Gap between filled and empty levels and maximum atomic spin moment calculated for point defects in crystals that contain indium

The table below gives the gap between filled and empty levels and maximum atomic spin moment for 14 point defects in crystals that contain indium. All values were obtained from HSE06 calculations carried out in the unnamed code. All calculations were performed on structures that had previously been relaxed with r2SCAN.

| crystal | crystal structure | defect | gap between filled and empty levels (eV) | max. spin moment of an atom (μB) |
|---|---|---|---|---|
| In2SnTe | I-42d | In-on-Sn antisite, cell of 32 atoms | 0.0 | 0.1 |
| InGaZnO4 | Imma | Zn-on-In antisite, cell of 28 atoms | 0.0 | 0.1 |
| AlGa2InO6 | R3 | Hg-doped, cell of 40 atoms | 0.0 | 0.2 |
| MgInAg2F7 | Imma | Cd-doped, cell of 44 atoms | 0.1 | 0.5 |
| Ti2InPt2Sb | I-42d | Ti-on-Pt antisite, cell of 24 atoms | 0.2 | 1.3 |
| GaInN2 | Cm | Ga vacancy (site 2 of 3), cell of 35 atoms | 0.2 | 0.6 |
| Sc3AlIn2N6 | P31m | Sc vacancy, cell of 35 atoms | 0.7 | 0.6 |
| Al2GaInN4 | P-42m | In vacancy, cell of 63 atoms | 1.1 | 0.5 |
| Ga3InCu4O8 | P2/m | 12.5% Pd | 1.1 | 0.4 |
| CuInS2 | I-42d | Fe-doped, cell of 32 atoms | 1.2 | 3.9 |
| InAlN2 | R3m | In vacancy, cell of 27 atoms | 1.3 | 0.6 |
| AlGa2InAs4 | P-4m2 | Ti-doped, cell of 32 atoms | 1.4 | 0.8 |
| MnIn2O4 | spinel | N-doped, cell of 28 atoms | 1.4 | 4.1 |
| Al2GaInO6 | R3 | In vacancy, cell of 39 atoms | 1.5 | 0.7 |

In general, the gap between filled and empty levels increases with the maximum atomic spin moment, so that a larger maximum atomic spin moment mostly goes along with a larger gap between filled and empty levels. Comparing the Ti-on-Pt antisite in Ti2InPt2Sb and the In vacancy in InAlN2 shows a deviation from this behaviour, since the Ti-on-Pt antisite in Ti2InPt2Sb combines a larger maximum atomic spin moment (1.3 μB against 0.6 μB) with a gap between filled and empty levels that is smaller (0.2 eV against 1.3 eV).